Calculated lattice parameter c and band gap for crystals of space group R-3c that contain oxygen

We take 10 crystals of space group R-3c that contain oxygen and compare their lattice parameter c and band gap, calculated with PBEsol using the unnamed code. The band gaps here come from PBEsol, which usually puts them below the measured values.

```
crystal    c (Å)  band gap (eV)
LaCuO3   13.0570            0.0
LaCoO3   12.8168            0.0
LaAuO3   13.2602            0.0
In2O3    14.5359            1.1
LaAlO3   13.0482            3.9
ScAlO3   12.4318            4.0
ScBO3    15.2165            4.3
LuBO3    16.0777            5.0
LuAlO3   12.4980            5.1
Al2O3    13.0147            6.0
```

LuBO3 and LuAlO3 match in band gap, 5.0 eV to 5.1 eV, yet differ clearly in lattice parameter c, 16.0777 Å to 12.4980 Å. Sorting by band gap does not put the lattice parameter c in any recognisable order.